Crystals of space group Imma, calculated formation energy, density, band gap and volume per atom

For 13 crystals of space group Imma, we calculated the formation energy, density, band gap and volume per atom with r2SCAN, using the unnamed plane-wave code. The results are collected in the table below.

| crystal | formation energy (eV/atom) | density (g/cm³) | band gap (eV) | volume per atom (Å³) |
|---|---|---|---|---|
| TiTaW | -0.005 | 13.452 | 0.0 | 16.980 |
| LuScZr2O7 | -3.628 | 6.247 | 2.6 | 12.429 |
| PtSnS4 | -0.510 | 5.495 | 0.9 | 22.263 |
| AlCuMo | -0.204 | 7.674 | 0.0 | 13.451 |
| PtSnSe4 | -0.451 | 6.816 | 0.5 | 25.567 |
| Cd2AgCCl | 0.164 | 6.806 | 1.4 | 18.550 |
| PtSnTe4 | -0.271 | 7.151 | 0.0 | 31.899 |
| WMo | -0.005 | 14.725 | 0.0 | 15.776 |
| BaHfTi2O7 | -3.308 | 6.415 | 3.0 | 12.319 |
| BaZrTi2O7 | -3.307 | 5.333 | 2.9 | 12.350 |
| TaNbC2 | -0.717 | 11.057 | 0.0 | 11.184 |
| ZrTaW | 0.319 | 13.281 | 0.0 | 19.005 |
| Co2PtO4 | -0.942 | 8.076 | 0.4 | 11.072 |

For PtSnS4 0.9 eV, PtSnSe4 0.5 eV, PtSnTe4 0.0 eV, where one element moves down a group, the band gap falls at every step. As a rule, the band gap tends to be smaller where the density is higher. Compare BaHfTi2O7 and PtSnS4: BaHfTi2O7 has a higher density, 6.415 g/cm³ against 5.495 g/cm³, and still its band gap of 3.0 eV is larger than the 0.9 eV of PtSnS4. Likewise, Co2PtO4 has a higher density than PtSnTe4, at 8.076 g/cm³ compared with 7.151 g/cm³, and still its band gap is larger, with 0.4 eV for Co2PtO4 against 0.0 eV for PtSnTe4. The mean band gap is 2.2 eV among the 4 crystals that contain oxygen and 0.3 eV among all others.